## Films that contain iron and their work function, net spin moment per atom and density of states near the Fermi level

This table covers 10 films that contain iron. It gives their work function, net spin moment per atom and density of states near the Fermi level, calculated with PBE. The program was SIESTA. The crystal structures were relaxed beforehand with a different method, PBEsol.

| crystal | crystal structure | film | work function (eV) | net moment per atom (μB) | DOS within 0.2 eV of the Fermi level (states/eV per atom) |
|---|---|---|---|---|---|
| Fe3Ni(111) | Cu3Au type | 10.0 Å | 4.69 | 2.0 | 1.2 |
| Fe2CoO3(001) | I4/mmm | 12.6 Å | 3.75 | 1.8 | 0.6 |
| FeCo2Ru(010) | – | 8 Å, Ru at the surface | 4.87 | 1.8 | 1.3 |
| Fe2NiSi(110) | F-43m | 3.9 Å | 4.59 | 1.3 | 0.8 |
| AlFeCo2(110) | Heusler | 8.0 Å | 4.54 | 1.2 | 0.7 |
| ZnFeNi2(110) | Pmmm | 8.1 Å | 4.48 | 0.9 | 0.7 |
| FeGe2(101) | I4/mcm | 7.5 Å | 4.23 | 0.5 | 0.6 |
| FeCo2WP2(100) | Pmn2_1 | 7.2 Å | 4.46 | 0.3 | 1.0 |
| FeTe2(010) | Pnnm | 15.4 Å | 4.54 | 0.2 | 0.6 |
| TlFeNiS2(100) | I-4m2 | 5.5 Å | 4.18 | 0.1 | 0.5 |

The highest density of states near the Fermi level belongs to FeCo2Ru(010), at 1.3 states/eV per atom. The lowest density of states near the Fermi level belongs to TlFeNiS2(100), at 0.5 states/eV per atom. The density of states near the Fermi level and the work function tend to rise together. A higher density of states near the Fermi level usually comes with a larger work function. An exception: FeCo2WP2(100) has a higher density of states near the Fermi level than AlFeCo2(110) (1.0 states/eV per atom against 0.7 states/eV per atom). Its work function is smaller all the same (4.46 eV against 4.54 eV).